Below are maximum shift of a host atom and defect formation energy of 20 lithium interstitials in crystals that contain oxygen. They come from PBEsol calculations run in VASP 6.6.1.

| crystal | crystal structure | defect | max. shift of a host atom (Å) | defect formation energy (eV) |
|---|---|---|---|---|
| YNbO4 | P2_1 | Li interstitial, cell of 25 atoms | 0.110 | -0.177 |
| SnO2 | I4/m | Li interstitial, cell of 37 atoms | 0.120 | -2.204 |
| Cr3WO8 | Cmmm | Li interstitial, cell of 25 atoms | 0.143 | -1.518 |
| TiGeO4 | Cmmm | Li interstitial, cell of 25 atoms | 0.166 | -1.171 |
| LaYNb2O8 | C2 | Li interstitial, cell of 25 atoms | 0.172 | 0.558 |
| MgAlGaO4 | R3m | Li interstitial, cell of 29 atoms | 0.179 | 1.289 |
| ZrHfTiGeO8 | I-4 | Li interstitial, cell of 25 atoms | 0.198 | 0.526 |
| SnSiO4 | Cmmm | Li interstitial, cell of 25 atoms | 0.207 | 0.665 |
| AlInCu2O4 | R-3m | Li interstitial, cell of 33 atoms | 0.294 | -0.013 |
| Sr2TaAlO6 | Fm-3m | Li interstitial, cell of 41 atoms | 0.326 | 2.606 |
| ZrHfO4 | Pmma | Li interstitial, cell of 25 atoms | 0.329 | 0.383 |
| CaCdO2 | P-4m2 | Li interstitial, cell of 33 atoms | 0.336 | -1.323 |
| BaTiO3 | P4mm | Li interstitial, cell of 31 atoms | 0.377 | 0.618 |
| SiPb6O8 | P6_3mc | Li interstitial, cell of 31 atoms | 0.398 | -1.181 |
| LiNbO3 | R3c | Li interstitial, cell of 41 atoms | 0.428 | -0.685 |
| CsYO2 | P6_3/mmc | Li interstitial, cell of 33 atoms | 0.501 | 1.258 |
| Li2WSnO6 | R3 | Li interstitial, cell of 41 atoms | 0.521 | -0.996 |
| TiPbBi2O6 | R3 | Li interstitial, cell of 31 atoms | 0.586 | -0.651 |
| Sr2TaInO6 | C2/m | Li interstitial, cell of 31 atoms | 0.667 | 2.171 |
| Ag2O | Pn-3m | Li interstitial, cell of 25 atoms | 1.045 | -1.259 |

The maximum shift of a host atom ranges from 0.110 Å for the Li interstitial in YNbO4 to 1.045 Å for the Li interstitial in Ag2O. The defect formation energy and the maximum shift of a host atom show no clear relation in this table.

The defect energies refer to the pure elements as the source and sink of atoms. The defects carry no charge.